**Band gaps of crystals of space group P2_1/c: calculated values**

The following table covers 11 crystals of space group P2_1/c. The band gaps given there were calculated in VASP 6.6.1 with r2SCAN. The calculations used crystal structures that had previously been relaxed with PBEsol. The mean atomic mass follows from the formula alone and was not calculated.

| crystal | mean atomic mass (u) | band gap (eV) |
|---|---|---|
| WO2 | 71.9 | 0.0 |
| HfO2 | 70.2 | 4.5 |
| ZrO2 | 41.1 | 4.1 |
| SiSnSe4 | 77.1 | 0.0 |
| PtSeS | 102.0 | 1.2 |
| Ag2Te | 114.4 | 0.0 |
| TiO2 | 26.6 | 2.6 |
| CoCuTe4 | 105.5 | 0.0 |
| Pd7Se2 | 100.3 | 0.0 |
| BaGa2As2 | 85.3 | 1.5 |
| Na3ScF6 | 22.8 | 7.9 |

The band gap and the mean atomic mass tend to move in opposite directions: crystals with a larger band gap mostly show a lower mean atomic mass. This does not hold for PtSeS and WO2. The band gap of PtSeS is larger, at 1.2 eV against 0.0 eV, but its mean atomic mass is higher, at 102.0 u against 71.9 u.